For 14 crystals that contain nitrogen, we calculated the mean nearest-neighbour distance, density of states near the Fermi level and density with vdW-DF-cx in SIESTA 5.4.2, and the results are collected below. The mean atomic mass was worked out from the formula of each crystal, not from the calculations.

| crystal | structure | mean nearest-neighbour distance (Å) | DOS within 0.2 eV of the Fermi level (states/eV per atom) | density (g/cm³) | mean atomic mass (u) |
|---|---|---|---|---|---|
| ZrHfN2 | C2/m | 2.264 | 0.26 | 10.521 | 74 |
| Zr2N | Pnnm | 2.252 | 0.52 | 6.839 | 65 |
| Zr2HfTa2N5 | R-3m | 2.227 | 0.35 | 11.681 | 79 |
| ZrTa2Nb2N5 | R-3m | 2.203 | 0.42 | 10.792 | 71 |
| WN | NiAs type | 2.185 | 0.40 | 16.305 | 99 |
| MoN | NiAs type | 2.170 | 0.47 | 9.185 | 55 |
| Zr2HfV2N5 | R-3m | 2.167 | 0.51 | 8.393 | 53 |
| RbMnCuN2 | P-4m2 | 2.165 | 0.45 | 4.825 | 46 |
| TiMo3CN3 | P3m1 | 2.152 | 0.31 | 8.146 | 49 |
| WMoN2F2 | P-6m2 | 2.143 | 1.22 | 8.050 | 58 |
| HfTi2CN2 | I4/mmm | 2.119 | 0.37 | 8.271 | 52 |
| Ti2N | rutile | 2.064 | 0.48 | 4.981 | 37 |
| InBSbN | R3m | 1.906 | 0.13 | 6.185 | 65 |
| CuC2S2N2 | P-1 | 1.433 | 0.30 | 2.557 | 26 |

There is a general tendency here: where the density is higher, the mean atomic mass is usually higher as well. This does not hold for HfTi2CN2 and InBSbN. The density of HfTi2CN2 is higher (8.271 g/cm³ against 6.185 g/cm³), but its mean atomic mass of 52 u is lower than the 65 u of InBSbN. Density is mean atomic mass over volume per atom, so the larger volume per atom of InBSbN (17.54 Å³, compared with 10.52 Å³ for HfTi2CN2) outweighs its heavier atoms and makes it the less dense crystal. WN has the highest density in the table, at 16.305 g/cm³, while CuC2S2N2 has the lowest density, at 2.557 g/cm³.